### Band gaps of crystals that contain calcium

This table lists the band gaps of 16 crystals that contain calcium, calculated with B3LYP in VASP. The crystal structures were relaxed beforehand with PBEsol. Mean atomic masses are derived from the formulas and do not depend on the calculations.

```
crystal             band gap (eV)  mean atomic mass (u)
Ca3TeC (Pm-3m)                0.5                    52
Ca3Mn2O7 (Cmcm)               2.1                    29
Ca2VN3 (C2/c)                 3.2                    29
BaCaTi2O6 (P4/mmm)            3.6                    37
BaCaTi2O6 (Amm2)              3.9                    37
CaMg2N2 (P-3m1)               3.9                    23
CaV2O6 (C2/m)                 4.2                    26
Ca2FeH6 (Fm-3m)               4.2                    16
CaMoO4 (I4_1/a)               5.1                    33
Ca2HfSnO6 (P4mm)              5.4                    47
Ca2ZrSnO6 (Fm-3m)             5.8                    39
CaCdC2O6 (R-3)                5.8                    27
CaBr2 (Pnnm)                  6.3                    67
CaCO3 (R-3c)                  7.3                    20
SrCaF4 (R-3m)                 9.4                    34
CaF2 (fluorite)               9.8                    26
```

These data do not suggest a clear dependence of the mean atomic mass on the band gap. CaF2 shows the largest band gap in the set, 9.8 eV, while Ca3TeC shows the smallest, 0.5 eV.